The following data cover 12 crystals of space group C2/m that contain oxygen. Their band gap and volume per atom were calculated with PBE, using VASP. Mean atomic masses are taken from the formulae and do not come from the calculations.

```
crystal	mean atomic mass (u)	band gap (eV)	volume per atom (Å³)
TaNb3O8	48.97	0.0	12.0
TiV2WO8	38.47	0.0	10.7
BaBiO3	78.86	0.0	17.1
InCuO	64.79	0.0	18.2
Lu4HfSe4O4	96.79	0.9	18.9
Li3Ni2SbO6	29.66	1.4	9.6
Ti3SiO8	24.97	1.5	10.0
Hf2SiGeO8	48.81	1.5	10.8
Li2Al3AgO6	24.89	2.4	9.5
LaY5Nb2O14	45.15	2.9	13.6
Mg4HfSiO8	30.84	3.3	11.0
Zr3Hf2O10	52.71	3.4	11.1
```

The values of volume per atom span the interval between Li2Al3AgO6, with 9.5 Å³, and Lu4HfSe4O4, with 18.9 Å³. Where the mean atomic mass is higher, the volume per atom is generally larger too. The tendency does not hold for Zr3Hf2O10 and LaY5Nb2O14. Here the crystal with the higher mean atomic mass, Zr3Hf2O10 (52.71 u against 45.15 u), has the smaller volume per atom (11.1 Å³ against 13.6 Å³).